# Outward shift of the neighbours, defect formation energy, gap between filled and empty levels and maximum shift of a host atom computed for a set of tellurium vacancies

Below are calculated outward shift of the neighbours, defect formation energy, gap between filled and empty levels and maximum shift of a host atom for 14 tellurium vacancies. The method throughout is r2SCAN, and the code is the unnamed code.

| crystal | crystal structure | defect | mean outward shift of neighbours (Å) | defect formation energy (eV) | gap between filled and empty levels (eV) | max. shift of a host atom (Å) |
|---|---|---|---|---|---|---|
| AgInTe2 | I-42d | Te vacancy, cell of 31 atoms | 0.1 | 1.98 | 0.70 | 0.8 |
| MgZn2Te3 | Cm | Te vacancy (site 1 of 6), cell of 35 atoms | 0.0 | 3.49 | 1.84 | 1.3 |
| Mo5Te2Se8 | – | Te vacancy (site 2 of 2), sheet, cell of 29 atoms | 0.0 | 2.31 | 0.81 | 0.2 |
| Zn5CdTe6 | Cm | Te vacancy (site 3 of 6), cell of 23 atoms | 0.0 | 3.45 | 1.55 | 1.3 |
| Bi3SbTe6 | – | Te vacancy (site 5 of 6), sheet, cell of 19 atoms | -0.1 | 1.56 | 0.49 | 0.3 |
| MgZn5Te3S3 | Pm | Te vacancy (site 2 of 3), cell of 23 atoms | -0.1 | 3.11 | 1.58 | 0.8 |
| Bi5SbTe9 | – | Te vacancy (site 7 of 9), sheet, cell of 29 atoms | -0.1 | 1.56 | 0.85 | 0.4 |
| Zn5Te2S3 | C2 | Te vacancy, cell of 39 atoms | -0.2 | 3.22 | 2.20 | 0.9 |
| ZrGeTe4 | Cmc2_1 | Te vacancy (site 1 of 4), cell of 35 atoms | -0.2 | 0.61 | 0.76 | 0.7 |
| SnPbTeS | R3m | Te vacancy, cell of 27 atoms | -0.2 | 2.06 | 0.00 | 0.7 |
| Pb4TeS3 | Amm2 | Te vacancy, cell of 31 atoms | -0.2 | 2.07 | 0.16 | 0.4 |
| HgCdTe2 | Cm | Te vacancy (site 6 of 6), cell of 35 atoms | -0.2 | 1.69 | 0.72 | 2.4 |
| Mg3Cd3Te2S4 | Pm | Te vacancy (site 1 of 2), cell of 47 atoms | -0.3 | 2.27 | 1.63 | 0.8 |
| ZnCdTe2 | R3m | Te vacancy (next to 3 Cd and 1 Zn), cell of 27 atoms | -0.4 | 2.26 | 1.72 | 0.8 |

No crystal in the table has a defect formation energy above that of the Te vacancy in MgZn2Te3 (3.49 eV) or below that of the Te vacancy in ZrGeTe4 (0.61 eV). Crystals with a larger gap between filled and empty levels tend to have a higher defect formation energy as well, though this is a tendency and not a strict rule. An exception to watch for is the Te vacancy in ZrGeTe4. Its gap between filled and empty levels of 0.76 eV is above the 0.00 eV of the Te vacancy in SnPbTeS, and still its defect formation energy (0.61 eV) is lower than that of the Te vacancy in SnPbTeS (2.06 eV). The Te vacancy in Bi5SbTe9 and the Te vacancy in Pb4TeS3 are another exception: the Te vacancy in Bi5SbTe9 has the larger gap between filled and empty levels (0.85 eV against 0.16 eV), yet its defect formation energy is lower (1.56 eV against 2.07 eV). Split the table in two: the 5 crystals that contain zinc average 3.11 eV in defect formation energy, and the rest average 1.79 eV. The defect energies refer to neutral defects, with atoms exchanged with the pure elements.